Fermi velocity and density of states near the Fermi level of crystals that contain germanium

The following table contains calculated values of the Fermi velocity and density of states near the Fermi level for 10 crystals that contain germanium. The calculations were carried out in FLEUR MaX-R8.1 with PBEsol. The structures used here were obtained beforehand by relaxation with PBE. Unlike the other columns, the mean atomic mass was not calculated but derived from the formula.

\begin{tabular}{lrrrr}
\hline
crystal & structure & mean Fermi velocity (×10⁵ m/s) & mean atomic mass (u) & DOS within 0.2 eV of the Fermi level (states/eV per atom) \\
\hline
Fe3Ge & Fm-3m & 2.95 & 60 & 0.830 \\
TiMoGe & R3m & 2.98 & 72 & 0.964 \\
TiVGe2 & Cmmm & 3.02 & 61 & 0.718 \\
ZrTiGe2 & Cmmm & 3.37 & 71 & 0.494 \\
TaSiGe2 & P-4m2 & 3.46 & 89 & 0.769 \\
TiTaGe2 & P4/mmm & 3.93 & 94 & 0.819 \\
BaAlGe & P-6m2 & 4.48 & 79 & 0.561 \\
NbVSiGe & Pmmm & 4.88 & 61 & 0.653 \\
TaNbGe2 & P4/mmm & 4.94 & 105 & 0.705 \\
TiTaGe2 & Pmm2 & 5.80 & 94 & 0.472 \\
\hline
\end{tabular}

A higher Fermi velocity tends to go with a lower density of states near the Fermi level in this table. This does not hold for TaNbGe2 and ZrTiGe2. The Fermi velocity of TaNbGe2 is higher (4.94 ×10⁵ m/s against 3.37 ×10⁵ m/s), but its density of states near the Fermi level is higher (0.705 states/eV per atom against 0.494 states/eV per atom). The Fermi velocity is nearly the same for TiMoGe and TiVGe2, at 2.98 ×10⁵ m/s and 3.02 ×10⁵ m/s. Their density of states near the Fermi level, however, is 0.964 states/eV per atom and 0.718 states/eV per atom. TiMoGe is found to have the highest density of states near the Fermi level in the table (0.964 states/eV per atom), while TiTaGe2 (Pmm2) has the lowest (0.472 states/eV per atom).